Computed band gap and mean nearest-neighbour distance of films with (001) faces that contain fluorine

The following table gives the band gap and mean nearest-neighbour distance for 7 films with (001) faces that contain fluorine. These values come from PBEsol calculations carried out in VASP.

```
crystal         crystal structure                     film  band gap (eV)  mean nearest-neighbour distance (Å)
RbF(001)                rock salt                   11.2 Å          5.002                               2.7622
Rb2KF3(001)                     –   8 Å, Rb at the surface          4.853                               2.6791
KF(001)                 rock salt                   15.9 Å          5.359                               2.6397
Zn3Cd2F10(001)                  –   8 Å, Cd at the surface          2.726                               2.0134
LiF(001)                        –  10 Å, Li at the surface          6.950                               1.9885
MgF2(001)                    Pa-3                    4.9 Å          5.820                               1.9208
RbSO2F(001)                P2_1/m                   20.4 Å          4.007                               1.8301
```

The largest band gap in the set belongs to LiF(001), at 6.950 eV, while Zn3Cd2F10(001) has the smallest band gap, at 2.726 eV. The mean nearest-neighbour distance and the band gap show no clear relation in this set. Zn3Cd2F10(001) and LiF(001) have nearly the same mean nearest-neighbour distance (2.0134 Å and 1.9885 Å) but clearly different values of the band gap (2.726 eV and 6.950 eV).